### Volumes per atom calculated for crystals of space group Fd-3m

The table lists the volumes per atom of 9 crystals of space group Fd-3m, calculated with PBE in the unnamed plane-wave code. The mean atomic mass is derived from the composition and does not depend on the calculations.

| crystal | volume per atom (Å³) | mean atomic mass (u) |
|---|---|---|
| Si3N4 | 8.44 | 20.04 |
| PdB3 | 12.16 | 34.71 |
| CdS | 19.97 | 72.23 |
| AlSn | 23.12 | 72.85 |
| MgI | 32.96 | 75.60 |
| InAs | 22.66 | 94.87 |
| SnTe3 | 67.22 | 125.38 |
| AgW | 16.87 | 145.86 |
| Tl | 49.73 | 204.38 |

As a tendency, the volume per atom is larger for the crystals with a higher mean atomic mass. AgW and AlSn run against this tendency. The mean atomic mass is 145.86 u for AgW and 72.85 u for AlSn, but the volume per atom of AgW, 16.87 Å³, is smaller than that of AlSn, 23.12 Å³.